Crystals that contain titanium: calculated band gaps

For this exercise we took 7 crystals that contain titanium and calculated their band gaps with WC, using GPAW. The results are in the table. All structures had been relaxed with LDA before we ran the calculations described here. We did not calculate the mean atomic mass. It came straight from the formula of each crystal.

| crystal | structure | mean atomic mass (u) | band gap (eV) |
|---|---|---|---|
| ZrTiGe2O6 | P4mm | 38 | 1.35 |
| ZrTiPb2O6 | P4mm | 65 | 1.63 |
| Ba2ZrTiO6 | P4mm | 51 | 1.88 |
| Ba2ZrTiO6 | Pmm2 | 51 | 2.38 |
| ZrTiPb2O6 | I4mm | 65 | 2.13 |
| ZrTiSn2O6 | P4mm | 47 | 0.89 |
| Ti5Si3 | P6_3/mcm | 40 | 0.00 |

As a rule, a higher mean atomic mass went along with a larger band gap in this table. The rule was a tendency, and it had exceptions. Not all crystals followed this. Compared with Ba2ZrTiO6 (Pmm2), ZrTiPb2O6 (P4mm) had a higher mean atomic mass, 65 u against 51 u, and still a smaller band gap, 1.63 eV against 2.38 eV.